This table collects calculated values of defect formation energy and maximum gap near the Fermi level for 7 point defects in crystals that contain titanium. The calculations used PBEsol as implemented in CP2K.

| crystal | crystal structure | defect | defect formation energy (eV) | max. gap near the Fermi level (eV) |
|---|---|---|---|---|
| Li8TiO6 | P6_3cm | O vacancy (next to 4 Li and 1 Ti), cell of 29 atoms | 6.41 | 2.0 |
| TiO2 | P4_2/mnm | Ti vacancy, cell of 23 atoms | 5.54 | 1.6 |
| HfTi3O8 | Cmmm | O vacancy (site 3 of 3), cell of 23 atoms | 4.87 | 2.4 |
| HfTiPb2O6 | Amm2 | Pb vacancy, cell of 29 atoms | 4.70 | 2.5 |
| Ti4PbP6O24 | R-3 | O vacancy (site 2 of 4), cell of 34 atoms | 4.24 | 2.0 |
| Zr2HfTiO8 | I-42m | Hf-on-Zr antisite, cell of 24 atoms | -0.52 | 3.5 |
| ZrTi3O8 | Cm | Li interstitial, cell of 37 atoms | -1.62 | 2.5 |

The maximum gap near the Fermi level ranges from 1.6 eV for the Ti vacancy in TiO2 to 3.5 eV for the Hf-on-Zr antisite in Zr2HfTiO8. Crystals with a higher defect formation energy tend to have a smaller maximum gap near the Fermi level. The O vacancy in HfTi3O8 and the O vacancy in Ti4PbP6O24 form an exception. The defect formation energy of the O vacancy in HfTi3O8 (4.87 eV) is higher than that of the O vacancy in Ti4PbP6O24 (4.24 eV). Even so, the maximum gap near the Fermi level of the O vacancy in HfTi3O8 (2.4 eV) is larger than that of the O vacancy in Ti4PbP6O24 (2.0 eV).